Using GPAW, the work function, net spin moment per atom and density of states near the Fermi level of the 7 films that contain platinum collected in this table were computed with LDA. Structural relaxation had been carried out separately with PBEsol, prior to the calculations reported here.

| crystal | crystal structure | film | work function (eV) | net moment per atom (μB) | DOS within 0.2 eV of the Fermi level (states/eV per atom) |
|---|---|---|---|---|---|
| VPtSi(110) | half-Heusler | 10.2 Å | 4.878 | 0.145 | 0.839 |
| Ni2PdPt(001) | – | 9 Å, Pt at the surface | 5.762 | 0.511 | 1.647 |
| AlCo2Pt(110) | – | 8 Å, Pt at the surface | 5.576 | 0.555 | 1.270 |
| CoNiPt(0001) | – | 12 Å, Pt at the surface | 5.553 | 0.868 | 1.149 |
| Co2PdPt(001) | – | 9 Å, Pt at the surface | 5.636 | 1.131 | 1.285 |
| FeCo2Pt(110) | – | 8 Å, Pt at the surface | 5.561 | 1.602 | 1.226 |
| FePt(110) | P4/mmm | 3.8 Å | 5.374 | 1.751 | 1.006 |

At the upper end of the range of work function lies Ni2PdPt(001) with 5.762 eV, and at the lower end VPtSi(110) with 4.878 eV. Here, density of states near the Fermi level and work function put the crystals in the same sequence, with no entry out of place. The 4 crystals that contain cobalt have a mean work function of 5.582 eV, compared with 5.338 eV for the rest.